Listed below are 6 crystals that contain arsenic together with their volume per atom and Fermi velocity. All values were obtained from r2SCAN calculations performed in VASP 6.6.1.

| crystal | structure | volume per atom (Å³) | mean Fermi velocity (×10⁵ m/s) |
|---|---|---|---|
| GeAs | rock salt | 19.417 | 15.6 |
| AlTlAs2 | P4/mmm | 22.476 | 8.4 |
| CdSnAs2 | R-3m | 22.819 | 7.3 |
| RuAs | wurtzite | 20.145 | 5.2 |
| RuPbAsP | P3m1 | 24.318 | 5.1 |
| HoAs | rock salt | 24.276 | 1.6 |

RuPbAsP shows the largest volume per atom in the set, 24.318 Å³, while GeAs shows the smallest, 19.417 Å³. In general, a larger volume per atom is accompanied by a lower Fermi velocity, with some exceptions. One case that departs from this is AlTlAs2, whose volume per atom of 22.476 Å³ exceeds the 20.145 Å³ of RuAs, while its Fermi velocity of 8.4 ×10⁵ m/s is higher than the 5.2 ×10⁵ m/s of RuAs.